Table of band gaps for crystals of space group Immm

8 crystals of space group Immm. Columns: band gaps. Values calculated with HSE06, run in VASP. Input structures: relaxed with r2SCAN. Note on mean atomic mass: derived from the formula only.

| crystal | mean atomic mass (u) | band gap (eV) |
|---|---|---|
| Hf3AlN2 | 98.41 | 0.00 |
| GaSnBr5 | 83.99 | 1.00 |
| Hf3PbO8 | 72.56 | 2.95 |
| Hf3SnO8 | 65.18 | 4.40 |
| Hf3GeO8 | 61.34 | 3.98 |
| Hf3SiO8 | 57.63 | 4.40 |
| Ca5Se4S | 54.83 | 3.07 |
| Zr3SnO8 | 43.36 | 4.24 |

Band gap along the group: Hf3SiO8 4.40 eV, Hf3GeO8 3.98 eV, Hf3SnO8 4.40 eV, Hf3PbO8 2.95 eV. Not monotonic. In most rows a higher mean atomic mass goes with a smaller band gap. Exception: Hf3SnO8 has the higher mean atomic mass (65.18 u vs 54.83 u for Ca5Se4S), but its band gap is larger (4.40 eV vs 3.07 eV). The 5 crystals that contain oxygen average 3.99 eV in band gap. The others average 1.36 eV.